**Table of maximum atomic spin moment, distance to the site's neighbours and change in volume per atom for point defects in crystals that contain iron**

For 8 point defects in crystals that contain iron I computed the maximum atomic spin moment, distance to the site's neighbours and change in volume per atom with LDA. The calculations were carried out in Quantum ESPRESSO, and the table summarizes the results.

```
crystal    crystal structure                      defect  max. spin moment of an atom (μB)  mean distance to neighbours (Å)  change in volume (%)
Fe2CoNi               P4/mmm                      25% Li                             2.558                           2.5595                  -0.2
Fe                       bcc  Co-doped, cell of 32 atoms                             2.158                           2.3875                   0.2
Li3FeF6                P-31m  Ni-doped, cell of 30 atoms                             3.759                           1.9292                   3.1
TaFeS4                 P-6m2                      25% Br                             1.058                           2.6051                   4.0
Fe3CoNi2                P3m1                      25% Pt                             2.619                           2.6244                   4.6
Fe2B                  I4/mcm                      25% Ga                             1.704                           2.2637                  11.2
Fe2CoNiB4                 Pm                      25% Al                             0.783                           2.3363                  16.1
InFeO3              P6_3/mmc                    16.7% Cl                             3.239                           2.6599                  16.9
```

The change in volume per atom ranges from -0.2 % for Fe2CoNi with 25% Li to 16.9 % for InFeO3 with 16.7% Cl. Knowing the distance to the site's neighbours of a crystal here gives no clear indication of its change in volume per atom.